### Computed volume per atom and density across crystals of space group P-43m

For 14 crystals of space group P-43m, the volume per atom and density were calculated with SevenNet-0 using SevenNet 0.13.0, and the results are given below.

```json
[
  {"crystal": "BaNa3LuSe4", "volume per atom (Å³)": 34.6, "density (g/cm³)": 3.71},
  {"crystal": "ZnCd3Te4", "volume per atom (Å³)": 34.6, "density (g/cm³)": 5.48},
  {"crystal": "Ge3Sn5", "volume per atom (Å³)": 31.8, "density (g/cm³)": 5.30},
  {"crystal": "Al3GaSb4", "volume per atom (Å³)": 30.2, "density (g/cm³)": 4.38},
  {"crystal": "ZnCd3Se4", "volume per atom (Å³)": 28.3, "density (g/cm³)": 5.27},
  {"crystal": "AlIn3P4", "volume per atom (Å³)": 24.9, "density (g/cm³)": 4.13},
  {"crystal": "ZnCd3S4", "volume per atom (Å³)": 24.6, "density (g/cm³)": 4.47},
  {"crystal": "NaLi4Ag3S4", "volume per atom (Å³)": 18.8, "density (g/cm³)": 3.70},
  {"crystal": "ZnCd3O4", "volume per atom (Å³)": 15.8, "density (g/cm³)": 6.14},
  {"crystal": "ScIn3N4", "volume per atom (Å³)": 15.8, "density (g/cm³)": 5.87},
  {"crystal": "Sc3InN4", "volume per atom (Å³)": 14.9, "density (g/cm³)": 4.25},
  {"crystal": "Zn3CdO4", "volume per atom (Å³)": 13.5, "density (g/cm³)": 5.74},
  {"crystal": "Be4S3O", "volume per atom (Å³)": 12.2, "density (g/cm³)": 2.53},
  {"crystal": "GaAl3N4", "volume per atom (Å³)": 10.9, "density (g/cm³)": 3.93}
]
```

Sorting by density gives no clear order in volume per atom. To obtain density in g/cm³, divide the mean atomic mass in u by the volume per atom in Å³ and multiply by 1.6605. Of all entries, ZnCd3O4 has the highest density, 6.14 g/cm³, and Be4S3O the lowest, 2.53 g/cm³. For the 3 crystals that contain sulfur, the mean density comes to 3.57 g/cm³. The remaining crystals average 4.93 g/cm³. With 3.71 g/cm³ and 3.70 g/cm³, the density of BaNa3LuSe4 and NaLi4Ag3S4 is almost equal. Their volume per atom differs clearly, 34.6 Å³ for BaNa3LuSe4 and 18.8 Å³ for NaLi4Ag3S4.